# Table of Drude plasma energy and volume per atom for crystals of space group Cmmm

The table holds calculated Drude plasma energy and volume per atom for 13 crystals of space group Cmmm. The method was PBE, and the program was VASP.

```
crystal,Drude plasma energy (eV),volume per atom (Å³)
TaMo3,6.94,16.358
AgMo3,6.40,16.247
Al3Cu,9.67,15.139
Al3Ni,6.62,14.263
Al3PtRh2,5.86,13.926
FeCoPd2,5.96,13.595
Al3Rh2Ru,5.12,13.478
CoNiPd2,5.96,13.284
CoCu2Ag,5.84,13.255
CoNi2Pd,5.90,12.158
Cr2AlB2,3.48,9.466
AlFe2B2,3.70,9.163
Mn2AlB2,2.55,9.064
```

- The Drude plasma energy ranges from 2.55 eV for Mn2AlB2 to 9.67 eV for Al3Cu.
- Crystals with a larger volume per atom mostly have a higher Drude plasma energy as well.
- Al3Rh2Ru has a larger volume per atom than CoNi2Pd (13.478 Å³ against 12.158 Å³). Yet its Drude plasma energy is lower: 5.12 eV against 5.90 eV.